# Calculated bulk modulus, Debye temperature and longitudinal speed of sound for crystals that contain selenium

Below are bulk modulus, Debye temperature and longitudinal speed of sound for 14 crystals that contain selenium. They come from calculations with PET-OMAD-S, carried out in UPET.

| crystal | bulk modulus (GPa) | elastic Debye temperature (K) | longitudinal speed of sound (km/s) |
|---|---|---|---|
| Rb2SeBr6 (Fm-3m) | 13 | 134 | 2.3 |
| LiZnPTeSe3 (P1) | 23 | 178 | 2.9 |
| SnPb3Te2Se2 (C2/m) | 44 | 179 | 3.1 |
| SiSe2 (P4_12_12) | 18 | 222 | 3.1 |
| Cd4Te3Se (Amm2) | 43 | 160 | 3.2 |
| K2Se (antifluorite) | 16 | 181 | 3.3 |
| La3YSe4 (Pm-3m) | 64 | 192 | 3.7 |
| Pd4Te3Se4S (P1) | 87 | 208 | 3.9 |
| GeSn3Se2S6 (C2/m) | 41 | 276 | 4.0 |
| Zn2CdSe2S (Cm) | 62 | 252 | 4.2 |
| Zn5CdTeSe3S2 (Cm) | 61 | 260 | 4.3 |
| MgGeTeSe (P4/mmm) | 58 | 292 | 4.4 |
| Al2Ag2SeS3 (C2) | 67 | 246 | 4.6 |
| TiSe (WC type) | 120 | 479 | 6.1 |

Of all entries, TiSe shows the highest Debye temperature (479 K) and Rb2SeBr6 the lowest (134 K). In most pairs of crystals, the one with the higher Debye temperature also has the higher longitudinal speed of sound. Compare GeSn3Se2S6 and Al2Ag2SeS3: Debye temperature 276 K and 246 K, longitudinal speed of sound 4.0 km/s and 4.6 km/s. Here the crystal with the higher Debye temperature has the lower longitudinal speed of sound, against the trend.